### Properties of crystals of space group P1: mean nearest-neighbour distance, formation energy and shear modulus

Listed here are 8 crystals of space group P1 with their mean nearest-neighbour distance, formation energy and shear modulus. The values were calculated with SevenNet-l3i5+D3(BJ), using SevenNet 0.13.0. The mean atomic mass requires no calculation beyond the formula itself.

\begin{tabular}{lrrrr}
\hline
crystal & mean nearest-neighbour distance (Å) & formation energy (eV/atom) & shear modulus (GPa) & mean atomic mass (u) \\
\hline
YTaIBr7 & 2.581 & -1.429 & 5.43 & 95.6 \\
Si2Sb2Te3S3 & 2.382 & -0.289 & 10.78 & 77.9 \\
Ge3SnSe4S4 & 2.312 & -0.317 & 8.33 & 65.1 \\
AlGa10InAs2P10 & 2.323 & -0.230 & 25.80 & 54.1 \\
HfSi2PbN4O2 & 1.783 & -1.158 & 47.30 & 53.0 \\
ZrHfSi2N4O2 & 1.777 & -1.820 & 54.15 & 41.4 \\
HfTiSi2N4O2 & 1.739 & -1.832 & 58.67 & 37.1 \\
Si11GeN16 & 1.734 & -1.156 & 124.02 & 21.6 \\
\hline
\end{tabular}

There is a general tendency for the shear modulus to be lower in crystals with a higher mean atomic mass. One exception is Si2Sb2Te3S3: its mean atomic mass of 77.9 u is higher than the 65.1 u of Ge3SnSe4S4, but its shear modulus, 10.78 GPa, is higher than that of Ge3SnSe4S4, 8.33 GPa. The shear modulus ranges from 5.43 GPa for YTaIBr7 to 124.02 GPa for Si11GeN16.